Collected below are the band gap, maximum zone-centre phonon frequency without LO shift and volume per atom of 11 crystals of three elements, obtained from HSE06+D3 calculations carried out with VASP.

| crystal | band gap (eV) | max. phonon at Γ, no LO shift (cm⁻¹) | volume per atom (Å³) |
|---|---|---|---|
| Ca2Al2Se5 (P-3m1) | 1.71 | 477.28 | 26.00 |
| Cu2SnCl6 (R-3) | 2.31 | 303.23 | 24.12 |
| Mg2Al2Se5 (P-3m1) | 2.21 | 486.47 | 23.15 |
| MgGa2Se4 (R-3m) | 1.32 | 333.97 | 24.26 |
| H3CF (P2_1/c) | 8.96 | 3185.55 | 9.12 |
| Cu2GeCl6 (R-3) | 2.10 | 305.94 | 22.16 |
| Al2Cd2Se5 (P-3m1) | 1.34 | 472.67 | 24.50 |
| Zr3SeS5 (R3) | 1.68 | 334.44 | 23.71 |
| MgAl2Se4 (R-3m) | 2.15 | 485.81 | 24.07 |
| ZrCu2Cl6 (R-3) | 3.06 | 326.59 | 24.41 |
| MgSc2Se4 (R-3m) | 2.38 | 370.33 | 27.73 |

Across these crystals, volume per atom and maximum zone-centre phonon frequency without LO shift appear to vary independently of one another.